For 6 point defects in crystals that contain carbon, the table gives the maximum shift of a host atom, defect formation energy and outward shift of the neighbours. The values come from calculations with r2SCAN+rVV10, carried out in the unnamed plane-wave code.

| crystal | crystal structure | defect | max. shift of a host atom (Å) | defect formation energy (eV) | mean outward shift of neighbours (Å) |
|---|---|---|---|---|---|
| Si4C | C2/m | C-on-Si antisite (site 2 of 4), cell of 30 atoms | 0.4 | -1.163 | -0.319 |
| GeSn5C4 | R3m | C vacancy (site 4 of 4), cell of 29 atoms | 0.2 | -0.175 | -0.145 |
| K2PdC2 | P-3m1 | Pd vacancy, cell of 29 atoms | 0.1 | 1.466 | 0.006 |
| CaC2 | I4/mmm | C vacancy, cell of 47 atoms | 0.4 | 2.938 | -0.363 |
| TiNbCN | P-6m2 | N vacancy (next to 1 Nb and 4 Ti), cell of 35 atoms | 0.1 | 3.635 | 0.078 |
| Na2PtC2 | P-3m1 | C vacancy, cell of 29 atoms | 0.3 | 4.025 | -0.276 |

On the whole, the crystals with the larger outward shift of the neighbours are those with the smaller maximum shift of a host atom.